**Table of band gaps for crystals that contain selenium**

For this exercise we computed the band gaps of 11 crystals that contain selenium with HSE06@PBE, using GPAW, and collected the results in the following table. All calculations start from structures that were relaxed with PBE+D3(BJ) in a previous step. Only the mean atomic mass stands apart here, as it is obtained from the formula and not from the calculations.

```
crystal                mean atomic mass (u)  band gap (eV)
Sb6Te6Se2S (Cm)                       112.4          0.451
Bi4Sb4TeSe6S5 (Pm)                    104.2          0.594
WMo3Te2Se4S2 (Pm)                      92.2          1.195
Hf4PtSe2S8 (Cm)                        88.2          1.452
TeSe5 (C2)                             87.1          0.633
Sb8Te3Se2S7 (Pm)                       87.0          0.924
Ga4In4Se5S3 (P3m1)                     76.8          1.233
Ga4TeSe2S (P2/m)                       74.6          1.430
WMo2Se2S4 (Cm)                         73.5          1.252
Ga8Se7S (Cm)                           71.4          1.575
Al6Ga2Te2Se3S3 (P3m1)                  55.6          1.404
```

As a rule, though not without exceptions, the crystals whose mean atomic mass is higher are those whose band gap is smaller. Contrary to this tendency, Hf4PtSe2S8 has a higher mean atomic mass than Ga4In4Se5S3 (88.2 u against 76.8 u), while its band gap is larger (1.452 eV against 1.233 eV). You will find one more exception when you look at WMo3Te2Se4S2 and TeSe5: the mean atomic mass of WMo3Te2Se4S2 is higher, 92.2 u against 87.1 u, while its band gap is still larger, 1.195 eV compared with 0.633 eV. The band gap is largest for Ga8Se7S, at 1.575 eV, and smallest for Sb6Te6Se2S, at 0.451 eV. Compare Hf4PtSe2S8 and Sb8Te3Se2S7: their mean atomic mass is almost the same (88.2 u and 87.0 u), but their band gap clearly differs, 1.452 eV against 0.924 eV.

Keep in mind that these calculations say nothing about whether every crystal here can be made, and some are known only on paper.